The table gives the effective electron mass and mean nearest-neighbour distance calculated for 7 crystals that contain gold. The calculations were performed with SIESTA 5.4.2 at the AM05 level.

```
crystal,electron mass (mₑ),mean nearest-neighbour distance (Å)
AlGaAu2S4 (I-4),0.107,2.340
NaAuO2 (Cmcm),0.791,2.116
AgAu3O2 (R-3m),0.821,2.085
NaAuO (Cmme),0.827,2.072
Au2Se (Pn-3m),0.293,2.426
Au2O3 (Fdd2),0.938,1.999
ScAuO2 (P6_3/mmc),0.608,2.064
```

The mean nearest-neighbour distance ranges from 1.999 Å for Au2O3 to 2.426 Å for Au2Se. Crystals with a larger effective electron mass tend to have a smaller mean nearest-neighbour distance. A deviation is observed for AgAu3O2 compared with ScAuO2. Its effective electron mass is larger (0.821 mₑ against 0.608 mₑ), but its mean nearest-neighbour distance (2.085 Å) is larger than that of ScAuO2 (2.064 Å).